Computed bulk modulus and shear modulus of crystals that contain iodine

Below are bulk modulus and shear modulus of 12 crystals that contain iodine, calculated with PBEsol using VASP.

| crystal | structure | bulk modulus (GPa) | shear modulus (GPa) |
|---|---|---|---|
| LiSe3I | P6_3 | 6 | 3 |
| CsAg2I3 | Cmcm | 11 | 5 |
| RbI | rock salt | 11 | 5 |
| Zn6P3IBr2 | P31m | 31 | 14 |
| Na4HI3 | Pm-3m | 17 | 10 |
| K4I3Cl | Pm-3m | 13 | 7 |
| K2ICl | P4/mmm | 14 | 7 |
| Ca6As2PI3 | C2/m | 35 | 22 |
| Zn6P3I2Br | P31m | 31 | 15 |
| Ag3IBr2 | I4/mmm | 50 | 12 |
| AgI | zinc blende | 34 | 6 |
| Zn2PI | R3m | 32 | 13 |

The shear modulus is highest for Ca6As2PI3 and lowest for LiSe3I, at 22 GPa and 3 GPa respectively. Crystals with a higher shear modulus mostly have a higher bulk modulus as well. Na4HI3 and AgI go against this: Na4HI3 has the higher shear modulus of the two (10 GPa against 6 GPa), yet its bulk modulus is lower, 17 GPa against 34 GPa. The 4 crystals that contain phosphorus have a mean shear modulus of 16 GPa, the others one of 7 GPa.